## A table of crystals of space group Cmm2 with their mean nearest-neighbour distance, Debye temperature, shear modulus and bulk modulus

We list below the mean nearest-neighbour distance, Debye temperature, shear modulus and bulk modulus of 8 crystals of space group Cmm2. None of these numbers is measured: all come from PET-OMat-S calculations run in UPET 0.3.1.

```
crystal      mean nearest-neighbour distance (Å)  elastic Debye temperature (K)  shear modulus (GPa)  bulk modulus (GPa)
Ni3Rh5                                      2.58                         444.28                  109               218.6
ZrFe3Mo3Si6                                 2.51                         522.59                   94               172.3
ZrFe3Mo3Ge6                                 2.61                         428.77                   84               158.0
Cu5Ir3                                      2.58                         310.85                   68               197.9
ZrFe3Mo3Sn6                                 2.78                         347.79                   67               119.7
Nb5W3                                       2.79                         261.22                   49               207.0
Si5GeSn2                                    2.46                         371.89                   41                65.5
Na3LiBr2Cl2                                 2.58                         141.37                    4                16.5
```

The shear modulus ranges from 4 GPa for Na3LiBr2Cl2 up to 109 GPa for Ni3Rh5. Crystals with a higher shear modulus mostly have a higher Debye temperature as well. One exception: Cu5Ir3 has a higher shear modulus than Si5GeSn2 (68 GPa against 41 GPa), while its Debye temperature is lower (310.85 K against 371.89 K). Consider the series ZrFe3Mo3Si6 94 GPa, ZrFe3Mo3Ge6 84 GPa, ZrFe3Mo3Sn6 67 GPa. Here one element is replaced by the next one down its group, and each time the shear modulus decreases.